Table of energy above the bulk, minimum direct gap and mean nearest-neighbour distance for sheets that contain oxygen

SIESTA calculations with LDA gave the energy above the bulk, minimum direct gap and mean nearest-neighbour distance of the 13 sheets that contain oxygen tabulated below.

| crystal | form | energy above the bulk (J/m²) | minimum direct gap (eV) | mean nearest-neighbour distance (Å) |
|---|---|---|---|---|
| YIO | 3 layers | 0.18 | 3.574 | 2.58 |
| Bi2S2O | single layer | 0.62 | 0.877 | 2.51 |
| AgBiCl2O | single layer | 1.20 | 0.655 | 2.41 |
| In2BrClO2 | 2 layers | 0.24 | 2.154 | 2.29 |
| SnPb2O3 | single layer | 0.44 | 2.354 | 2.24 |
| Sn3PbO4 | 2 layers | 0.60 | 1.716 | 2.22 |
| CdSn3O4 | 2 layers | 0.61 | 0.963 | 2.18 |
| CdSn5O6 | single layer | 0.56 | 1.754 | 2.18 |
| ZnSn3O4 | 2 layers | 0.44 | 1.743 | 2.10 |
| MgSn3O4 | single layer | 0.43 | 2.789 | 2.10 |
| MgPbO2 | single layer | 0.27 | 3.384 | 2.08 |
| HfSnO3 | single layer | 0.28 | 3.832 | 2.08 |
| PbSeO3 | 2 layers | 1.07 | 3.049 | 1.88 |

Crystals with a larger minimum direct gap mostly have a lower energy above the bulk. The tendency fails for PbSeO3 compared with ZnSn3O4: minimum direct gap 3.049 eV against 1.743 eV, yet energy above the bulk 1.07 J/m² against 0.44 J/m², so its energy above the bulk is higher despite its larger minimum direct gap. The energy above the bulk is highest for AgBiCl2O and lowest for YIO, at 1.20 J/m² and 0.18 J/m².